# Crystals of three elements and their calculated minimum direct gaps

Calculations with PBE in VASP supply the minimum direct gaps of 15 crystals of three elements, and these values make up the table below. The geometries were not optimized anew: they had been relaxed beforehand with PBEsol. The mean atomic mass in the table is not a result of the calculations. It follows directly from the chemical formula.

| crystal | structure | minimum direct gap (eV) | mean atomic mass (u) |
|---|---|---|---|
| Mg6ZnO7 | R-3m | 3.5 | 23.09 |
| LiNbO3 | R-3 | 4.0 | 29.57 |
| GeSiC2 | R3m | 2.0 | 31.18 |
| SnSiO4 | P-42_1m | 2.1 | 35.13 |
| LiRhO2 | R-3m | 1.5 | 35.46 |
| ScGaN2 | R3m | 2.4 | 35.67 |
| SbPO4 | P2_1/m | 3.8 | 36.12 |
| Mg2HfO4 | Imma | 4.3 | 41.59 |
| Ge2SnC3 | Imm2 | 1.6 | 50.00 |
| BaSb2O6 | P-31m | 3.2 | 52.98 |
| Ca2IN | R-3m | 2.4 | 55.27 |
| LaCuO2 | R-3m | 2.5 | 58.61 |
| Ga3AlAs4 | R3m | 0.7 | 66.98 |
| LuTaO4 | Pmn2_1 | 4.6 | 69.99 |
| MgZnTe2 | P-4m2 | 1.6 | 86.22 |

No consistent connection between the minimum direct gap and the mean atomic mass can be discerned in these data.